# Maximum shift of a host atom and density of states near the Fermi level in point defects in crystals that contain magnesium

This table covers 7 point defects in crystals that contain magnesium. For each, it gives the maximum shift of a host atom and density of states near the Fermi level. We calculated them with PBEsol in the unnamed plane-wave code.

| crystal | crystal structure | defect | max. shift of a host atom (Å) | DOS within 0.4 eV of the Fermi level (states/eV per atom) |
|---|---|---|---|---|
| LiMg7 | P-6m2 | Mg-on-Li antisite, +0.5% biaxial strain in the (0001) plane, cell of 48 atoms | 0.025 | 0.390 |
| CaMg2 | P6_3/mmc | Mg vacancy (6-fold site), cell of 35 atoms | 0.066 | 0.682 |
| MgSc | CsCl type | Mg-on-Sc antisite, cell of 32 atoms | 0.020 | 1.073 |
| MgGeSbN | P3m1 | N interstitial, cell of 37 atoms | 0.571 | 0.109 |
| BaMg2Zn2Si3 | P-4m2 | Si-on-Mg antisite, cell of 32 atoms | 0.434 | 0.221 |
| MgCd3Se4 | R-3m | Se vacancy (next to 6 Cd), cell of 31 atoms | 0.097 | 0.120 |
| Mg3Sn | P6_3/mmc | Mg interstitial, cell of 25 atoms | 0.769 | 0.367 |

In most cases, a higher density of states near the Fermi level comes with a smaller maximum shift of a host atom. An exception is the Mg interstitial in Mg3Sn. Its density of states near the Fermi level of 0.367 states/eV per atom is higher than the 0.120 states/eV per atom of the Se vacancy in MgCd3Se4. Its maximum shift of a host atom of 0.769 Å is larger than the 0.097 Å of the Se vacancy in MgCd3Se4. In this table, the maximum shift of a host atom of the Mg interstitial in Mg3Sn is the largest, at 0.769 Å. That of the Mg-on-Sc antisite in MgSc is the smallest, at 0.020 Å.